Results for crystals of space group P2/m: density of states near the Fermi level and density

The following 14 crystals of space group P2/m were calculated with r2SCAN. The program was VASP 6.6.1. The table shows their density of states near the Fermi level and density.

| crystal | DOS within 0.2 eV of the Fermi level (states/eV per atom) | density (g/cm³) |
|---|---|---|
| CaAl2C2 | 0.258 | 2.7 |
| CaGa2C2 | 0.298 | 4.6 |
| Si3Pb | 0.065 | 5.0 |
| Ti5Si3Ge2 | 0.490 | 5.2 |
| Al3InAs4 | 0.220 | 5.3 |
| CaIn2C2 | 0.262 | 5.4 |
| Al3Ni2Ag | 0.297 | 6.4 |
| WSnTe4 | 0.490 | 7.3 |
| PtSnTe4 | 0.415 | 7.9 |
| TiMo7 | 0.513 | 9.5 |
| Th3B2C3 | 0.310 | 9.7 |
| Co4NiCu2Ir | 0.928 | 11.0 |
| TiTa2W3 | 0.891 | 16.0 |
| TiRe7 | 0.822 | 18.9 |

Among these crystals, the density of states near the Fermi level of Co4NiCu2Ir is highest, namely 0.928 states/eV per atom. That of Si3Pb is lowest, namely 0.065 states/eV per atom. Crystals with a higher density tend to have a higher density of states near the Fermi level as well. The rule is not strict.

Al3InAs4 is an exception. Its density is higher than that of CaGa2C2 (5.3 g/cm³ against 4.6 g/cm³). Yet its density of states near the Fermi level, 0.220 states/eV per atom, is lower than that of CaGa2C2, 0.298 states/eV per atom. Al3Ni2Ag is a further exception. Its density is higher than that of Ti5Si3Ge2, 6.4 g/cm³ against 5.2 g/cm³. Yet its density of states near the Fermi level is lower, 0.297 states/eV per atom against 0.490 states/eV per atom. In the series CaAl2C2 0.258 states/eV per atom, CaGa2C2 0.298 states/eV per atom, CaIn2C2 0.262 states/eV per atom, one element is replaced by the next one down its group. The density of states near the Fermi level neither rises nor falls all the way.